**Calculated volume per atom, minimum direct gap, density and formation energy of crystals that contain oxygen**

In the table, 11 crystals that contain oxygen appear with their volume per atom, minimum direct gap, density and formation energy. Each value was calculated with PBEsol in the unnamed code.

```
crystal     structure  volume per atom (Å³)  minimum direct gap (eV)  density (g/cm³)  formation energy (eV/atom)
MgZn2Cd3O6       P31m                13.849                    0.282              5.9                       -1.40
MgZn7O8          P3m1                11.792                    0.875              5.4                       -1.62
KYNiO3           Imm2                12.667                    0.268              5.1                       -2.01
ScBiO3           R-3c                12.923                    2.071              7.8                       -2.36
Ba2TaBiO6       Fm-3m                15.737                    2.511              8.0                       -2.59
Lu2Sn2O7        Fd-3m                12.380                    2.711              8.5                       -2.61
MgSiO3           Pnma                 8.188                    5.890              4.1                       -2.74
LiAlO2       P4_12_12                10.457                    4.634              2.6                       -2.75
Hf3GeO8          Cmmm                11.707                    2.459              8.7                       -3.02
La2ScGaO6      P2_1/c                12.393                    4.287              6.5                       -3.19
LaY2ScO6         P3m1                13.311                    3.794              5.7                       -3.48
```

As a rule, though not without exceptions, the crystals with the higher formation energy were those with the smaller minimum direct gap. For MgSiO3 compared with LaY2ScO6, the tendency was reversed. The formation energy was -2.74 eV/atom against -3.48 eV/atom, while the minimum direct gap was 5.890 eV against 3.794 eV, so MgSiO3 had the higher formation energy and still the larger minimum direct gap. In this set, the minimum direct gap ranged from 0.268 eV for KYNiO3 to 5.890 eV for MgSiO3.